# Computed lattice parameters a of crystals of space group Pmmm that contain germanium

The table below lists the lattice parameters a of 8 crystals of space group Pmmm that contain germanium, calculated with PBEsol in the unnamed code. For clarity, the mean atomic mass is derived from the formula and is not a calculated result.

```
crystal    mean atomic mass (u)   a (Å)
Ti2SiGe                   49.11  3.6274
GeSnO4                    42.56  3.0560
TiTaGe2                   93.52  3.3504
Ti8Si7Ge                  40.76  3.6183
Ti2GeSnO8                 34.59  2.9826
SiGe3O8                   31.16  2.8329
Ge3SnO8                   38.72  2.9701
TiGe3O8                   32.81  2.8862
```

At the upper end of the lattice parameter a values is Ti2SiGe with 3.6274 Å. At the lower end is SiGe3O8 with 2.8329 Å. Crystals with a larger lattice parameter a tend to have a higher mean atomic mass as well, although the trend is not strict. This does not hold for Ti2SiGe and TiTaGe2. Although the lattice parameter a of Ti2SiGe is larger (3.6274 Å compared with 3.3504 Å), its mean atomic mass is lower (49.11 u compared with 93.52 u). Averaged over the 5 crystals that contain oxygen, the lattice parameter a is 2.9456 Å. For the rest of the table the mean is 3.5320 Å.